The table gives outward shift of the neighbours, maximum shift of a host atom and defect formation energy of 10 nitrogen vacancies. These are calculated values, obtained with MACE-MPA-0 in MACE 0.3.16.

| crystal | crystal structure | defect | mean outward shift of neighbours (Å) | max. shift of a host atom (Å) | defect formation energy (eV) |
|---|---|---|---|---|---|
| GaAlN2 | Cm | N vacancy (site 1 of 4), −3.6% biaxial strain in the (100) plane, cell of 31 atoms | −0.10 | 0.240 | 3.98 |
| HfTiCN | I-4m2 | N vacancy (next to 4 Hf and 2 Ti), cell of 31 atoms | 0.06 | 0.078 | 3.95 |
| ScAlInN3 | P3m1 | N vacancy (next to 3 Al and 3 Sc), cell of 23 atoms | 0.07 | 0.099 | 3.71 |
| Si2GeN4 | P2_1/m | N vacancy (site 1 of 4), cell of 27 atoms | −0.07 | 0.250 | 3.65 |
| Zr2Ti2CN3 | R3m | N vacancy (next to 6 Ti), cell of 31 atoms | 0.09 | 0.101 | 2.72 |
| HfTi4N5 | I4/m | N vacancy (next to 1 Hf and 5 Ti), cell of 29 atoms | 0.08 | 0.106 | 2.71 |
| Sc3AlIn2N6 | Cm | N vacancy (next to 4 In and 2 Sc), cell of 35 atoms | 0.00 | 0.121 | 1.48 |
| ScAlN2 | P4/mmm | N vacancy (next to 4 Al and 2 Sc), cell of 31 atoms | 0.12 | 0.461 | 1.36 |
| NbN | WC type | N vacancy, cell of 53 atoms | 0.00 | 0.015 | 1.16 |
| Zr3N2 | R-3c | N vacancy, cell of 29 atoms | 0.06 | 0.078 | −0.06 |

The maximum shift of a host atom ranges from 0.015 Å for the N vacancy in NbN to 0.461 Å for the N vacancy in ScAlN2. No clear link between the defect formation energy and the maximum shift of a host atom appears in these results. The defect energies assume neutral defects. Atoms added or removed come from or go to the pure elements.